The band gap, ionisation energy and electron affinity of films with (100) faces that contain arsenic

The table below lists the band gap, ionisation energy and electron affinity of 7 films with (100) faces that contain arsenic, all calculated with RPBE in SIESTA 5.4.2. Structural relaxation had already been done with PBE, and the calculations use those structures.

```
crystal	crystal structure	film	band gap (eV)	ionisation energy (eV)	electron affinity (eV)
In5AsP4(100)	Imm2	4.2 Å	1.926	5.138	3.21
Al5As4P(100)	Imm2	8.0 Å	1.301	5.217	3.92
Al4GaAs5(100)	Imm2	8.1 Å	1.277	5.120	3.84
KMgAs(100)	P4/nmm	9.2 Å	1.112	3.107	1.99
Ga2InAs3(100)	I-4m2	8.3 Å	1.103	4.704	3.60
Ga2In3As2P3(100)	Imm2	6.2 Å	0.433	4.861	4.43
Ga3As2N(100)	I-4m2	3.8 Å	0.348	4.486	4.14
```

In5AsP4(100) has the largest band gap in the table, 1.926 eV, and Ga3As2N(100) the smallest band gap, 0.348 eV. A tendency can be seen for the band gap to be larger in crystals whose ionisation energy is higher.

An exception to the tendency is found in Ga2In3As2P3(100) and KMgAs(100), where the ionisation energy is higher for Ga2In3As2P3(100) (4.861 eV versus 3.107 eV) while the band gap of Ga2In3As2P3(100) is smaller (0.433 eV versus 1.112 eV). Averaged over the 4 crystals that contain gallium, the band gap is 0.790 eV. For the remaining crystals the mean is 1.446 eV.